Here we report calculated density and mean nearest-neighbour distance for 9 crystals that contain tellurium. All values come from Stillinger-Weber calculations run in LAMMPS.

```json
[
  {"crystal": "Zn2HgTe3 (Imm2)", "density (g/cm³)": 6.58, "mean nearest-neighbour distance (Å)": 2.6682},
  {"crystal": "Cd4Te2SeS (Pmm2)", "density (g/cm³)": 5.66, "mean nearest-neighbour distance (Å)": 2.6367},
  {"crystal": "Cd5TeSe3S (Pm)", "density (g/cm³)": 5.63, "mean nearest-neighbour distance (Å)": 2.6053},
  {"crystal": "Zn6TeSe5 (P3m1)", "density (g/cm³)": 5.31, "mean nearest-neighbour distance (Å)": 2.4685},
  {"crystal": "Cd2Hg2TeSe3 (Pm)", "density (g/cm³)": 7.03, "mean nearest-neighbour distance (Å)": 2.6466},
  {"crystal": "Zn4Te3Se (P-4m2)", "density (g/cm³)": 5.57, "mean nearest-neighbour distance (Å)": 2.5800},
  {"crystal": "Zn2Cd3Te5 (R3m)", "density (g/cm³)": 5.82, "mean nearest-neighbour distance (Å)": 2.7088},
  {"crystal": "Cd3Te2Se (I-4m2)", "density (g/cm³)": 5.84, "mean nearest-neighbour distance (Å)": 2.7235},
  {"crystal": "Hg4Te3S (P-43m)", "density (g/cm³)": 8.06, "mean nearest-neighbour distance (Å)": 2.6520}
]
```

Crystals with a higher density tend to have a larger mean nearest-neighbour distance as well, though not necessarily without exceptions. One departure concerns Cd2Hg2TeSe3 and Zn2Cd3Te5. With 7.03 g/cm³, Cd2Hg2TeSe3 has a higher density than Zn2Cd3Te5 with 5.82 g/cm³, but its mean nearest-neighbour distance is smaller: 2.6466 Å compared with 2.7088 Å. At the top end of the mean nearest-neighbour distance values sits Cd3Te2Se with 2.7235 Å. At the bottom end is Zn6TeSe5 with 2.4685 Å.